**Formation energy and maximum atomic spin moment of crystals that contain hafnium**

For 9 crystals that contain hafnium, we calculated the formation energy and maximum atomic spin moment with PBE+D3(BJ) in GPAW 26.7.0, and the results are gathered in the table below.

```
crystal     structure  formation energy (eV/atom)  max. spin moment of an atom (μB)
ZrHfV2S8         C2/m                      -1.261                              0.99
ZrHfTaVTe8       P2/m                      -0.571                              1.51
Hf3V2Se10       P-3m1                      -1.025                              1.23
HfTiVTe6         P3m1                      -0.594                              1.27
Hf2VS6          P-3m1                      -1.398                              1.11
Hf3VSe4S4       P-3m1                      -1.329                              1.19
ZrHfV2Te8        P2/m                      -0.558                              1.29
Hf2VSnSe8       P-3m1                      -0.887                              1.31
Zr2HfVSe8        C2/m                      -1.138                              1.22
```

The formation energy ranges from -1.398 eV/atom for Hf2VS6 up to -0.558 eV/atom for ZrHfV2Te8. Crystals with a higher formation energy mostly have a larger maximum atomic spin moment as well, although this is a tendency rather than a strict rule. Not every pair follows this. Although ZrHfV2S8 has a higher formation energy than Hf2VS6 (-1.261 eV/atom against -1.398 eV/atom), its maximum atomic spin moment is smaller (0.99 μB against 1.11 μB). The 3 crystals that contain tellurium have a mean formation energy of -0.574 eV/atom, while the others have a mean of -1.173 eV/atom. A word of caution: such calculations say nothing about whether all of these crystals can be made, and some of them exist only on paper.